Computed lattice parameter a, formation energy and density of states near the Fermi level across crystals of space group P-62m that contain iridium

Here we look at 14 crystals of space group P-62m that contain iridium. Their lattice parameter a, formation energy and density of states near the Fermi level were calculated in the unnamed plane-wave code with PBEsol, and the table below shows the results.

```
crystal	a (Å)	formation energy (eV/atom)	DOS within 0.2 eV of the Fermi level (states/eV per atom)
Sc3Al3Ga2Ir	6.6267	-0.81	0.4
TiIrSi	6.2610	-1.01	0.7
ThIrPb	7.6217	-0.62	0.3
HfIrSi	6.3961	-1.10	0.5
Al2Ir	7.0999	-0.75	0.2
Ti3In3Ir2	7.2991	-0.54	0.5
ThZnIr	7.2140	-0.70	0.7
ThGaIr	7.1421	-0.90	0.6
ThInIr	7.5447	-0.75	0.7
ThCdIr	7.4911	-0.57	0.7
ScIrSb	6.7563	-0.76	0.6
Zr3Al3PdIr2	7.1859	-0.89	0.5
ThAlIr	7.1037	-0.93	0.6
ScIrAs	6.4763	-1.01	0.6
```

The lattice parameter a is largest for ThIrPb, at 7.6217 Å, and smallest for TiIrSi, at 6.2610 Å. There is a general tendency in the table for the formation energy to increase as the lattice parameter a increases. Contrary to this tendency, ThGaIr has a larger lattice parameter a than ScIrSb (7.1421 Å against 6.7563 Å), while its formation energy is lower (−0.90 eV/atom against −0.76 eV/atom).